# Table of work function and density of states near the Fermi level, films that contain palladium

The table lists the work function and density of states near the Fermi level of 11 films that contain palladium, calculated with r2SCAN in VASP. Before these calculations, each structure was relaxed with LDA.

| crystal | crystal structure | film | work function (eV) | DOS within 0.2 eV of the Fermi level (states/eV per atom) |
|---|---|---|---|---|
| PdAs2(001) | Pa-3 | 8.9 Å | 5.000 | 0.38 |
| InPd3(111) | Cu3Au type | 4.5 Å | 4.835 | 0.82 |
| Pd4S(100) | P-42_1c | 5.1 Å | 5.115 | 0.95 |
| CoPd(10-10) | P-3m1 | 4.5 Å | 4.959 | 0.94 |
| MnPdGe(10-10) | P-62m | 16.0 Å | 4.446 | 0.34 |
| InPd2As(100) | Pmn2_1 | 5.3 Å | 4.478 | 0.41 |
| CoPdO2(11-20) | R-3m | 4.2 Å | 4.646 | 0.58 |
| HgPd(110) | – | 11 Å, Hg at the surface | 4.418 | 0.33 |
| Ni2PdPtSi2(11-20) | P3m1 | 5.8 Å | 4.958 | 0.49 |
| PdPt(100) | P4/nmm | 5.5 Å | 5.243 | 1.83 |
| LaPd2Sb2(100) | P4/nmm | 9.2 Å | 4.173 | 0.47 |

A higher density of states near the Fermi level mostly goes with a larger work function in this table. CoPdO2(11-20) has a higher density of states near the Fermi level than PdAs2(001) (0.58 states/eV per atom against 0.38 states/eV per atom). Its work function is nevertheless smaller: 4.646 eV against 5.000 eV. Of all entries, PdPt(100) shows the highest density of states near the Fermi level (1.83 states/eV per atom) and HgPd(110) the lowest density of states near the Fermi level (0.33 states/eV per atom).